Calculated volume per atom and basal-plane phonon-limited resistivity at 300 K for crystals that contain iridium

The table lists the volume per atom and basal-plane phonon-limited resistivity at 300 K of 12 crystals that contain iridium, calculated with r2SCAN in the unnamed plane-wave code. Mean atomic masses are taken from the formulas, not from the calculations.

```
crystal    structure  mean atomic mass (u)  volume per atom (Å³)  basal-plane phonon-limited resistivity at 300 K (μΩ cm)
Al3NiIrRu       P3m1                  72.2                12.832                                                     8.85
IrRu3       P6_3/mmc                 123.9                13.658                                                     8.07
IrRu2      CdI2 type                 131.5                13.761                                                     7.85
Al3NiAgIr       P4mm                  73.3                13.813                                                     9.68
Ir3Si2         P-3m1                 126.6                14.102                                                     3.53
Ir3Ge         I4/mcm                 162.3                14.272                                                    97.03
Ir3Mo          P-6m2                 168.2                14.476                                                    12.88
PtIr3          P-6m2                 192.9                14.546                                                    18.94
Ti5Ir3        P4/mmm                 102.0                15.146                                                    36.08
Ta2Al3Ir    P6_3/mmc                 105.8                15.248                                                    62.82
Ga4CuIr         I422                  89.1                15.380                                                    34.73
TiAl5Ir       P4/mmm                  53.6                16.134                                                    18.10
```

In general, the volume per atom increases with the basal-plane phonon-limited resistivity at 300 K, though not in every case. The trend does not always hold. Ir3Ge has a higher basal-plane phonon-limited resistivity at 300 K than TiAl5Ir (97.03 μΩ cm against 18.10 μΩ cm), yet its volume per atom is smaller: 14.272 Å³ compared with 16.134 Å³. Crystals that contain ruthenium, 3 in number, average 8.26 μΩ cm in basal-plane phonon-limited resistivity at 300 K, compared with 32.64 μΩ cm for the rest. At 97.03 μΩ cm, the basal-plane phonon-limited resistivity at 300 K of Ir3Ge is the highest in the table. At 3.53 μΩ cm, that of Ir3Si2 is the lowest.